We calculated the formation energy and net spin moment per atom for 9 crystals that contain hafnium, using PBEsol in Quantum ESPRESSO, and collected the results in the table that follows. Keep in mind that the mean atomic mass is fixed by the formula and isn't calculated.

| crystal | formation energy (eV/atom) | mean atomic mass (u) | net moment per atom (μB) |
|---|---|---|---|
| ZrHfMn4 (P6_3mc) | -0.27 | 81.6 | 0.29 |
| Zr3HfCr2N6 (P-3m1) | -1.19 | 53.3 | 0.39 |
| Hf2CrN3 (C2/m) | -1.45 | 75.2 | 0.19 |
| HfNb2VO8 (Cmmm) | -2.82 | 45.3 | 0.23 |
| HfVO4 (Cm) | -2.93 | 48.9 | 0.17 |
| HfVO4 (Pmn2_1) | -2.94 | 48.9 | 0.17 |
| HfVO4 (Pc) | -2.98 | 48.9 | 0.17 |
| HfTi2TaO8 (Cmmm) | -3.15 | 48.6 | 0.08 |
| Zr2HfVO8 (Amm2) | -3.16 | 45.0 | 0.08 |

The mean net spin moment per atom is 0.15 μB for the 6 crystals that contain oxygen and 0.29 μB for all the rest. The net spin moment per atom and the formation energy go the same way on the whole, in that the larger the one, the higher the other, as a rule rather than without fail. The tendency does not hold for every pair. Zr3HfCr2N6 has the larger net spin moment per atom (0.39 μB against 0.29 μB for ZrHfMn4), yet its formation energy of -1.19 eV/atom is lower than that of ZrHfMn4, at -0.27 eV/atom.